Results for crystals of space group R32 that contain sulfur: density, maximum zone-centre phonon frequency without LO shift and lattice parameter a

The values in the table come from MACE-MPA-0 calculations in MACE and give the density, maximum zone-centre phonon frequency without LO shift and lattice parameter a of 11 crystals of space group R32 that contain sulfur.

| crystal | density (g/cm³) | max. phonon at Γ, no LO shift (cm⁻¹) | a (Å) |
|---|---|---|---|
| Ni3S2 | 5.94 | 274.9 | 5.67 |
| SrAl2B2S7 | 2.00 | 786.1 | 5.99 |
| AlGaS3 | 3.52 | 350.4 | 6.15 |
| Sc2PbB2S7 | 2.55 | 771.4 | 6.26 |
| AlInS3 | 3.94 | 337.5 | 6.38 |
| GaInS3 | 4.51 | 322.4 | 6.44 |
| NaLiNb2S6 | 3.26 | 393.6 | 6.55 |
| KLiNb2S6 | 3.27 | 389.0 | 6.62 |
| RbLiNb2S6 | 3.56 | 390.3 | 6.65 |
| CsLiNb2S6 | 3.83 | 379.1 | 6.70 |
| SrGeS3 | 3.53 | 330.8 | 6.96 |

SrAl2B2S7 has the highest maximum zone-centre phonon frequency without LO shift in the table, 786.1 cm⁻¹, and Ni3S2 has the lowest, 274.9 cm⁻¹. Crystals with a higher density tend to have a lower maximum zone-centre phonon frequency without LO shift, though the relation is not strict. An exception is RbLiNb2S6: its density of 3.56 g/cm³ is higher than that of AlGaS3 (3.52 g/cm³), while its maximum zone-centre phonon frequency without LO shift of 390.3 cm⁻¹ is higher than that of AlGaS3 (350.4 cm⁻¹). In the series NaLiNb2S6 393.6 cm⁻¹, KLiNb2S6 389.0 cm⁻¹, RbLiNb2S6 390.3 cm⁻¹, CsLiNb2S6 379.1 cm⁻¹, in which a single element descends its group, the maximum zone-centre phonon frequency without LO shift changes direction along the way.